### Computed densities of crystals that contain tantalum

We calculated the densities of 8 crystals that contain tantalum with PBE. The calculations were run in the unnamed plane-wave code, and the results are collected in the table below. The mean atomic mass needs no calculation of this kind, since it is fixed by the formula of each crystal.

| crystal | density (g/cm³) | mean atomic mass (u) |
|---|---|---|
| HfTa5N6 (C2/m) | 14.7 | 97.3 |
| TaNbSbAsO10 (Amm2) | 4.6 | 45.0 |
| TiTaV2C4 (P2/m) | 8.0 | 47.3 |
| Zr2HfTaNb2N6 (P3m1) | 9.9 | 67.6 |
| Ta2NbAsO10 (Pm) | 6.0 | 49.3 |
| Ta2C (Fd-3m) | 14.8 | 124.6 |
| TaVO5 (Pmn2_1) | 5.6 | 44.6 |
| Ta2VB6 (R-3m) | 10.0 | 53.1 |

Among these crystals the density is highest for Ta2C and lowest for TaNbSbAsO10, with values of 14.8 g/cm³ and 4.6 g/cm³. Broadly, the mean atomic mass follows the density: a higher density mostly goes with a higher mean atomic mass.

TiTaV2C4 and Ta2NbAsO10 show an exception. The density is higher for TiTaV2C4 (8.0 g/cm³, against 6.0 g/cm³ for Ta2NbAsO10), yet the mean atomic mass of TiTaV2C4 is lower: 47.3 u against 49.3 u. For Ta2NbAsO10, the heavier atoms would by themselves give a higher density than for TiTaV2C4. Its atoms, however, take up more room (13.640 Å³ per atom against 9.851 Å³), and this is what makes Ta2NbAsO10 the less dense of the two. Averaged over the 3 crystals that contain oxygen, the density is 5.4 g/cm³, compared with 11.5 g/cm³ for the rest. Volumes from PBE are usually a little larger than measured ones, which makes the densities slightly too low.